### The calculated substitution energy and gap between filled and empty levels of a set of sulfur-doped crystals

Using PBE+D3(BJ) in SIESTA 5.4.2, we calculated the substitution energy and gap between filled and empty levels of 7 sulfur-doped crystals, and the results are collected in the table below.

```
crystal,crystal structure,defect,substitution energy (eV),gap between filled and empty levels (eV)
AgCl,R-3m,"S-doped, +2.4% biaxial strain in the (111) plane, cell of 32 atoms",1.38,0.00
Ga4Te3Se,P3m1,"S-doped, cell of 32 atoms",-0.16,0.31
Sb4Te3Se3,P-1,"S-doped, cell of 30 atoms",-0.10,0.08
LiO,P6_3/mmc,"S-doped, cell of 32 atoms",1.66,1.39
Se,P3_221,"S-doped, cell of 27 atoms",-0.01,0.43
InSe,R3m,"S-doped, cell of 28 atoms",-0.18,0.35
Ga3As2P,Cm,"S-doped, cell of 24 atoms",0.13,0.00
```

In this table, the substitution energy does not rise or fall in any consistent way with the gap between filled and empty levels.